The table lists the mean nearest-neighbour distance and surface energy of 10 films that contain aluminium, calculated with MACE-MPA-0 in MACE 0.3.16.

```
crystal          crystal structure    film  mean nearest-neighbour distance (Å)  surface energy (J/m²)
ThLuAl6(11-20)               P-6m2  15.7 Å                                2.827                  1.123
LaAl3Au(100)                  I4mm   4.4 Å                                2.701                  1.103
ScVAl2(110)                   Pmmm   6.9 Å                                2.656                  1.205
Al5NiAg2(110)                 Pmm2   9.3 Å                                2.613                  0.647
Al2CoCuRu2(100)               Cmmm   6.2 Å                                2.501                  2.202
AlGa2P3(100)                 I-4m2   5.8 Å                                2.336                  0.766
TiNbAlC(11-20)               P-6m2   7.7 Å                                2.255                  2.348
Sc3Al2N5(010)                 Immm   4.4 Å                                2.058                  0.910
TiAlN2(11-20)                 R-3m   4.3 Å                                2.046                  2.599
AlGaPN(11-20)                 P3m1   7.0 Å                                1.983                  0.534
```

The surface energy is highest for TiAlN2(11-20) (2.599 J/m²) and lowest for AlGaPN(11-20) (0.534 J/m²). Across these entries, surface energy and mean nearest-neighbour distance vary without a clear connection.